# A look at densities of states at the Fermi level in crystals that contain platinum

For 6 crystals that contain platinum, we calculated the densities of states at the Fermi level. The calculations used PBE and were carried out in CP2K. Before these calculations, the structures had already been relaxed with LDA. The calculations did not produce the mean atomic mass. It follows from the formula of each crystal.

| crystal | mean atomic mass (u) | DOS at the Fermi level (states/eV per atom) |
|---|---|---|
| Cu3Ag2Pt (P4mm) | 100 | 0.299 |
| Ag2Au3Pt (P4mm) | 167 | 0.344 |
| NiPt5Si2Ge2 (Cm) | 124 | 0.388 |
| Mn3Pt (P6_3/mmc) | 90 | 0.456 |
| Ag2PtIr3 (P4mm) | 165 | 0.720 |
| PtRh2Ru3 (P3m1) | 117 | 1.141 |

The density of states at the Fermi level is highest for PtRh2Ru3 (1.141 states/eV per atom) and lowest for Cu3Ag2Pt (0.299 states/eV per atom). In this table, the density of states at the Fermi level and the mean atomic mass show no clear relation.